Calculated effective electron mass, volume per atom and band gap of crystals of space group Imm2

In the following table, 12 crystals of space group Imm2 are compared by their effective electron mass, volume per atom and band gap, as calculated with PBE in VASP 6.6.1. PBE usually gives volumes slightly larger than measured, and so densities slightly too low.

| crystal | electron mass (mₑ) | volume per atom (Å³) | band gap (eV) |
|---|---|---|---|
| Cd5TeSeS3 | 0.07 | 28.686 | 0.45 |
| Sc2GeSeS3 | 0.48 | 21.789 | 0.46 |
| YGaInN3 | 0.08 | 12.642 | 0.52 |
| Hf3Ge3N8 | 0.21 | 12.228 | 0.80 |
| MgZn6CdO8 | 0.17 | 13.484 | 0.86 |
| Zn3TeSeS | 0.10 | 24.265 | 0.98 |
| LuYGaN3 | 0.34 | 12.842 | 1.18 |
| Ga7AsP6 | 0.09 | 21.229 | 1.28 |
| NaNO2 | 3.09 | 13.982 | 2.45 |
| SnSiO4 | 0.74 | 21.572 | 2.64 |
| BaCaHf2O6 | 0.83 | 13.988 | 4.06 |
| ZrSiO4 | 0.68 | 24.311 | 4.87 |

Among these crystals, NaNO2 shows the largest effective electron mass (3.09 mₑ), while Cd5TeSeS3 shows the smallest (0.07 mₑ). Across the table, the effective electron mass is usually larger where the band gap is larger. The tendency does not hold for Ga7AsP6 and Sc2GeSeS3: Ga7AsP6 has the larger band gap of the two, 1.28 eV against 0.46 eV, but its effective electron mass, 0.09 mₑ, is smaller than that of Sc2GeSeS3, 0.48 mₑ. Separating the 5 crystals that contain oxygen from the rest gives mean effective electron mass values of 1.10 mₑ and 0.20 mₑ respectively.